## Data set: change in volume per atom, distance to the site's neighbours and substitution energy of sulfur-doped crystals that contain selenium

Each row holds one of 7 sulfur-doped crystals that contain selenium, with its change in volume per atom, distance to the site's neighbours and substitution energy as calculated by MACE-MPA-0+D3(BJ) in MACE.

```
crystal	crystal structure	defect	change in volume (%)	mean distance to neighbours (Å)	substitution energy (eV)
Bi3SbTe5Se	R3m	S-doped, cell of 40 atoms	-0.45	2.79	0.021
Cd3TeSe2	P3m1	S-doped, cell of 54 atoms	-0.48	2.60	-0.087
WMoSe4	Pmma	S-doped, cell of 24 atoms	-0.66	2.42	-0.384
InSe	P6_3/mmc	S-doped, cell of 32 atoms	-0.67	2.56	-0.168
In2CdSe4	P-42m	S-doped, cell of 28 atoms	-0.74	2.52	-0.136
Sb2TeSe2	R3m	S-doped, cell of 35 atoms	-0.85	2.67	-0.173
Ga4SnSb2Se	I-42m	S-doped, cell of 32 atoms	-1.60	2.49	-0.825
```

At -0.45 %, the change in volume per atom of S-doped Bi3SbTe5Se is the largest in the table. S-doped Ga4SnSb2Se sits at the other end with -1.60 %. The change in volume per atom and the substitution energy tend to rise together: a larger change in volume per atom usually comes with a higher substitution energy. S-doped WMoSe4 and S-doped In2CdSe4 run against this tendency: S-doped WMoSe4 has the larger change in volume per atom (-0.66 % against -0.74 %), yet its substitution energy is lower (-0.384 eV against -0.136 eV). Averaged over the 3 crystals that contain antimony, the change in volume per atom comes to -0.97 %. The other crystals give a mean of -0.64 %. The data set treats every defect as neutral and takes the pure elements as the source and sink of exchanged atoms.